For 13 crystals that contain silver, the elastic constant C12, elastic constant C44, density and elastic constant C11 were computed at the PET-MAD-S 1.6 level with UPET 0.3.1. The results are collected in the table.

| crystal | structure | C12 (GPa) | C44 (GPa) | density (g/cm³) | C11 (GPa) |
|---|---|---|---|---|---|
| LaAg3B2 | P6/mmm | 89.4 | 59.71 | 8.450 | 160 |
| InAg3 | Fm-3m | 75.7 | 52.32 | 9.838 | 73 |
| InCuAg2 | I-4m2 | 84.3 | 41.19 | 9.717 | 95 |
| InCuAg2Au | R3m | 80.1 | 30.79 | 11.186 | 96 |
| SrAgN | P4_2/mmc | 52.9 | 28.32 | 5.875 | 195 |
| AlGaAg2S4 | I-4 | 55.4 | 26.61 | 4.274 | 84 |
| BaAlAgH6 | F-43m | 49.4 | 21.29 | 3.937 | 42 |
| CdAg2SiS4 | I-42m | 54.0 | 21.18 | 4.510 | 73 |
| Cu2AgSbSe4 | I-42m | 54.6 | 20.66 | 5.773 | 70 |
| ScAg3Bi2Se6 | P-3m1 | 47.2 | 15.66 | 7.301 | 98 |
| InAgS2 | I-42d | 51.8 | 13.48 | 4.837 | 64 |
| Cs2AgAsCl6 | Fm-3m | 21.1 | 13.07 | 3.864 | 50 |
| La2MgCdAg4 | P4/mmm | 58.1 | 2.23 | 7.531 | 63 |

Among the crystals listed, InCuAg2Au has the highest density, at 11.186 g/cm³, and Cs2AgAsCl6 the lowest, at 3.864 g/cm³. Crystals with a higher density tend to have a higher elastic constant C12 as well. Against this trend, the elastic constant C12 of ScAg3Bi2Se6 (47.2 GPa) is lower than that of AlGaAg2S4 (55.4 GPa), even though the density of ScAg3Bi2Se6 (7.301 g/cm³) is higher than that of AlGaAg2S4 (4.274 g/cm³). The 4 crystals that contain indium have a mean density of 8.895 g/cm³, the others one of 5.724 g/cm³. The density of BaAlAgH6 (3.937 g/cm³) is nearly the same as that of Cs2AgAsCl6 (3.864 g/cm³), but the elastic constant C12 differs clearly: 49.4 GPa against 21.1 GPa.